**Table of ionisation energy, band gap and electron affinity, films with (10-10) faces**

Listed: ionisation energy, band gap and electron affinity of 8 films with (10-10) faces. All values were calculated with RPBE in SIESTA 5.4.2. Relaxation of the structures had been done with PBEsol in advance.

```
crystal,crystal structure,film,ionisation energy (eV),band gap (eV),electron affinity (eV)
Ga3As2P(10-10),P6_3mc,10.2 Å,4.7,1.149,3.6
Sr4Se3S(10-10),R-3m,6.3 Å,3.8,1.385,2.4
SiC(10-10),P6_3mc,"8.0 Å, H-capped",5.0,2.847,2.1
AlGa3In2As6(10-10),P31m,6.1 Å,4.9,0.888,4.1
K2GeF6(10-10),P-3m1,14.6 Å,7.0,6.173,0.8
BN(10-10),wurtzite,8.8 Å,6.2,3.784,2.5
MgS(10-10),P6_3mc,3.5 Å,5.8,3.861,2.0
Ge(10-10),R-3,"3.6 Å, H-capped",5.3,2.496,2.8
```

Ionisation energy: maximum for K2GeF6(10-10) (7.0 eV), minimum for Sr4Se3S(10-10) (3.8 eV). The band gap and the ionisation energy tend to increase together. Sr4Se3S(10-10) and AlGa3In2As6(10-10) run against this. Sr4Se3S(10-10) has the larger band gap (1.385 eV against 0.888 eV), but its ionisation energy, 3.8 eV, is lower than the 4.9 eV of AlGa3In2As6(10-10).